Computed effective hole mass and band gap for a set of crystals of space group Cm

This section turns to 6 crystals of space group Cm, whose effective hole mass and band gap were computed with optB88-vdW as implemented in SIESTA 5.4.2 and are listed in the table that follows. Before these calculations were carried out, the crystal structures had been relaxed with a different method, PBEsol. The mean atomic mass requires no calculation, since it is fixed by the chemical formula alone.

| crystal | mean atomic mass (u) | hole mass (mₑ) | band gap (eV) |
|---|---|---|---|
| InAlSb2 | 96.3 | 0.1 | 0.517 |
| Sc2Ge2Te3Se2 | 86.2 | 0.2 | 0.536 |
| Zn3Cd3SeS5 | 64.4 | 0.4 | 1.468 |
| Al2GaIn2P5 | 50.8 | 0.3 | 1.636 |
| Al6As5P | 47.3 | 0.3 | 1.585 |
| Al6AsP5 | 32.6 | 0.3 | 1.583 |

Of all the crystals listed, Al2GaIn2P5 shows the largest band gap (1.636 eV), while the smallest band gap belongs to InAlSb2 (0.517 eV). Broadly speaking, the band gap falls as the mean atomic mass rises in this set, so that crystals with a higher mean atomic mass mostly show a smaller band gap. An exception can be seen in Al2GaIn2P5 compared with Al6AsP5, since Al2GaIn2P5 has a higher mean atomic mass (50.8 u as opposed to 32.6 u) but a larger band gap (1.636 eV as opposed to 1.583 eV).

It should be kept in mind that such calculations do not establish whether every one of these crystals can be synthesised, and some are known only as hypothetical structures.